# Calculated density of states near the Fermi level, outward shift of the neighbours and maximum shift of a host atom of point defects in crystals that contain bismuth

For 13 point defects in crystals that contain bismuth, the density of states near the Fermi level, outward shift of the neighbours and maximum shift of a host atom were calculated with PBEsol in VASP 6.6.1, and the results are collected in the table.

```
crystal    crystal structure                                                                   defect  DOS within 0.4 eV of the Fermi level (states/eV per atom)  mean outward shift of neighbours (Å)  max. shift of a host atom (Å)
GaInBiSb                 R3m                                             Sb vacancy, cell of 27 atoms                                                       0.31                                -0.748                          2.955
CaHgBi          half-Heusler                                             Bi vacancy, cell of 23 atoms                                                       0.40                                -0.585                          0.585
In3Bi2Sb                P3m1                               Bi vacancy (site 1 of 2), cell of 23 atoms                                                       0.29                                -0.421                          0.679
Pt4Bi7Sb                  R3                        Pt-on-Bi antisite (site 3 of 3), cell of 24 atoms                                                       0.43                                -0.107                          0.306
PdBi               NiAs type                                      Pd-on-Bi antisite, cell of 32 atoms                                                       0.52                                -0.080                          0.089
In7Bi                  P-6m2                               In vacancy (site 1 of 3), cell of 23 atoms                                                       0.53                                -0.066                          0.186
In2Bi               P6_3/mmc                              In vacancy (11-fold site), cell of 35 atoms                                                       0.45                                -0.060                          0.102
Au2Bi            cubic Laves                                             Bi vacancy, cell of 23 atoms                                                       0.32                                -0.053                          0.150
Nb3Bi                  Pm-3n                                             Nb vacancy, cell of 31 atoms                                                       0.71                                 0.004                          0.109
InNi2AuBi               P3m1  Bi-on-Ni antisite (next to 3 Au, 3 Bi, 2 In and 3 Ni), cell of 30 atoms                                                       0.46                                 0.167                          0.424
PtBiTe                 P2_13                                      Bi-on-Pt antisite, cell of 24 atoms                                                       0.40                                 0.242                          0.260
Ga2InBiP2               P3m1               Bi-on-Ga antisite (next to 3 Bi and 1 P), cell of 24 atoms                                                       0.15                                 0.279                          1.586
Pd3Bi2S2                R-3m                                      Bi-on-Pd antisite, cell of 28 atoms                                                       0.45                                 0.331                          0.399
```

There is a tendency for the maximum shift of a host atom to be smaller where the density of states near the Fermi level is higher. The trend does not hold everywhere. Compared with the Bi vacancy in Au2Bi, the Bi-on-Ni antisite in InNi2AuBi has a higher density of states near the Fermi level (0.46 states/eV per atom against 0.32 states/eV per atom), but its maximum shift of a host atom is larger (0.424 Å against 0.150 Å).

The In vacancy in In7Bi is another exception: it has the higher density of states near the Fermi level (0.53 states/eV per atom against 0.45 states/eV per atom for the In vacancy in In2Bi), yet its maximum shift of a host atom is larger, at 0.186 Å compared with 0.102 Å. Of the crystals in the table, the Nb vacancy in Nb3Bi has the highest density of states near the Fermi level at 0.71 states/eV per atom, and the Bi-on-Ga antisite in Ga2InBiP2 has the lowest, at 0.15 states/eV per atom.